The following table gives calculated values for 8 films with (11-20) faces that contain arsenic. The ionisation energy and band gap were computed with PBE, and all runs were performed with GPAW. All calculations start from structures that had previously been relaxed with PBEsol.

```
crystal	crystal structure	film	ionisation energy (eV)	band gap (eV)
GaInAs2(11-20)	P3m1	6.2 Å	5.21	0.8
AsP(11-20)	R3m	5.4 Å	4.97	0.3
Ga2In2Sb3As(11-20)	–	9 Å, As at the surface	4.88	1.1
KMgAs(11-20)	P6_3mc	6.7 Å	3.69	0.7
AlIn2Sb2As(11-20)	P3m1	8.9 Å	4.62	0.9
Ga2AsP(11-20)	P3m1	5.9 Å	5.44	0.9
Ga3SbAsP(11-20)	P3m1	6.1 Å	4.89	0.2
AlGaSbAs(11-20)	P3m1	6.2 Å	5.03	0.4
```

At the upper end of the range, Ga2AsP(11-20) reaches an ionisation energy of 5.44 eV. At the lower end stands KMgAs(11-20), with 3.69 eV. The values of band gap and ionisation energy do not appear to be related in any systematic way here. Taking separately the 5 crystals that contain gallium, one obtains a mean ionisation energy of 5.09 eV. The other crystals give a mean of 4.43 eV.